Computed ionisation energy and electron affinity of sheets that contain selenium

We calculated ionisation energy and electron affinity for 9 sheets that contain selenium. The method was HSEsol. The program was VASP. The results are listed below. The crystal structures were relaxed with PBE+D3(BJ) before these calculations.

```
crystal                      form  ionisation energy (eV)  electron affinity (eV)
Sn2SeS3                  3 layers                    7.00                    5.14
WSe2                     2 layers                    5.43                    3.66
MoSe2                    3 layers                    5.44                    4.03
GaSe                     3 layers                    5.80                    3.82
Sb2Te2Se                 3 layers                    4.87                    4.46
ZrSe2                    5 layers                    6.00                    5.22
SnSe2                    3 layers                    6.48                    5.24
PtSe2     turned 180°, Se over Se                    5.92                    4.52
W2SeS3                   2 layers                    5.91                    4.01
```

The electron affinity ranges from 3.66 eV for WSe2 to 5.24 eV for SnSe2. Where the electron affinity is larger, the ionisation energy is usually higher too.

Compare Sb2Te2Se with GaSe. The electron affinity of Sb2Te2Se, 4.46 eV, is larger than the 3.82 eV of GaSe. The ionisation energy of Sb2Te2Se, 4.87 eV, is lower than the 5.80 eV of GaSe. This goes against the tendency. Sb2Te2Se and PtSe2 are close in electron affinity (4.46 eV and 4.52 eV). They are far apart in ionisation energy (4.87 eV and 5.92 eV).